## Table of mean nearest-neighbour distance, minimum direct gap and maximum zone-centre phonon frequency without LO shift for crystals that contain hafnium

Here we collect 10 crystals that contain hafnium. For each, the mean nearest-neighbour distance, minimum direct gap and maximum zone-centre phonon frequency without LO shift were calculated with rev-vdW-DF2, using CP2K 2026.2.

```
crystal	mean nearest-neighbour distance (Å)	minimum direct gap (eV)	max. phonon at Γ, no LO shift (cm⁻¹)
HfI4 (P2/c)	2.775	2.24	193
Hf3Se2S4 (P-3m1)	2.590	0.94	323
ZrHfS4 (I-4m2)	2.523	0.64	327
HfTiS4 (P3m1)	2.487	0.50	346
HfCl4 (P2/c)	2.375	3.87	385
SrHfO3 (cubic perovskite)	2.225	4.20	558
ZrHfO4 (I-4m2)	2.067	4.26	622
HfO2 (I4_1/amd)	2.046	4.74	649
ZrHfO4 (P-4m2)	2.068	4.34	665
HfTiC2 (R3m)	2.069	0.31	684
```

The highest maximum zone-centre phonon frequency without LO shift in the table belongs to HfTiC2 (684 cm⁻¹). The lowest maximum zone-centre phonon frequency without LO shift belongs to HfI4 (193 cm⁻¹). Crystals with a higher maximum zone-centre phonon frequency without LO shift mostly have a smaller mean nearest-neighbour distance, although this is a tendency rather than a strict rule. An exception appears with HfTiC2 and ZrHfO4 (I-4m2). The mean nearest-neighbour distance of HfTiC2 is larger (2.069 Å, against 2.067 Å for ZrHfO4 (I-4m2)), even though HfTiC2 has the higher maximum zone-centre phonon frequency without LO shift (684 cm⁻¹, against 622 cm⁻¹). If we separate out the 4 crystals that contain oxygen, their maximum zone-centre phonon frequency without LO shift averages 624 cm⁻¹. For the rest, the average is 376 cm⁻¹.